Calculated gap between filled and empty levels, distance to the site's neighbours and change in volume per atom for selenium-doped crystals

All 6 selenium-doped crystals in the table were run through VASP with SOGGA to obtain their gap between filled and empty levels, distance to the site's neighbours and change in volume per atom.

| crystal | crystal structure | defect | gap between filled and empty levels (eV) | mean distance to neighbours (Å) | change in volume (%) |
|---|---|---|---|---|---|
| MgO2 | Pa-3 | Se-doped, cell of 48 atoms | 2.9 | 1.82 | 3.72 |
| Si3N4 | P31c | Se-doped, cell of 28 atoms | 2.4 | 1.96 | 2.88 |
| SrTiO3 | I4/mcm | Se-doped, cell of 40 atoms | 1.0 | 2.00 | 0.94 |
| SiB3 | Imma | Se-doped, cell of 64 atoms | 0.9 | 2.06 | 0.95 |
| CaV2O6 | C2/m | Se-doped, cell of 54 atoms | 1.7 | 2.19 | 3.23 |
| Si | Cmcm | Se-doped, cell of 36 atoms | 0.0 | 2.51 | 0.49 |

On the whole, change in volume per atom and gap between filled and empty levels rise together. Where the change in volume per atom is larger, the gap between filled and empty levels is mostly larger too. Not every pair follows the tendency. The change in volume per atom of Se-doped SiB3 is larger than that of Se-doped SrTiO3 (0.95 % versus 0.94 %), while its gap between filled and empty levels of 0.9 eV is smaller than the 1.0 eV of Se-doped SrTiO3. The largest gap between filled and empty levels in the table belongs to Se-doped MgO2 (2.9 eV), the smallest gap between filled and empty levels to Se-doped Si (0.0 eV).